**Ionisation energy, electron affinity and minimum direct gap across a set of films that contain oxygen**

The table below collects the ionisation energy, electron affinity and minimum direct gap of 8 films that contain oxygen, all of them calculated with WC in SIESTA 5.4.2. The crystal structures used here had been relaxed beforehand with r2SCAN.

<table>
<tr><th>crystal</th><th>crystal structure</th><th>film</th><th>ionisation energy (eV)</th><th>electron affinity (eV)</th><th>minimum direct gap (eV)</th></tr>
<tr><td>SiO2(101)</td><td>P4_12_12</td><td>4.1 Å</td><td>8.22</td><td>2.279</td><td>5.94</td></tr>
<tr><td>YAlO3(11-20)</td><td>R-3c</td><td>5.3 Å</td><td>6.24</td><td>2.090</td><td>4.17</td></tr>
<tr><td>LiTaO3(11-20)</td><td>R3c</td><td>5.2 Å</td><td>6.17</td><td>2.270</td><td>3.90</td></tr>
<tr><td>ZrGeO4(001)</td><td>I4_1/a</td><td>7.9 Å</td><td>7.31</td><td>3.541</td><td>3.78</td></tr>
<tr><td>LaYO3(10-10)</td><td>R32</td><td>6.9 Å</td><td>4.30</td><td>1.101</td><td>3.22</td></tr>
<tr><td>Ba2YNbO6(110)</td><td>Fm-3m</td><td>5.9 Å</td><td>4.81</td><td>2.047</td><td>2.79</td></tr>
<tr><td>Sr2GaSbO6(100)</td><td>I4/m</td><td>11.0 Å</td><td>5.84</td><td>4.912</td><td>0.93</td></tr>
<tr><td>Mg4ZnO5(100)</td><td>C2/m</td><td>17.2 Å</td><td>4.08</td><td>3.764</td><td>0.31</td></tr>
</table>

The minimum direct gap broadly follows the ionisation energy, so that crystals whose ionisation energy is higher tend to have a minimum direct gap that is larger too. A departure from this tendency is seen for Sr2GaSbO6(100) and LaYO3(10-10). Of the two, Sr2GaSbO6(100) has the higher ionisation energy, 5.84 eV compared with 4.30 eV, whereas its minimum direct gap, 0.93 eV, is smaller than the 3.22 eV of LaYO3(10-10). Among these crystals the minimum direct gap is largest for SiO2(101), at 5.94 eV, and smallest for Mg4ZnO5(100), at 0.31 eV.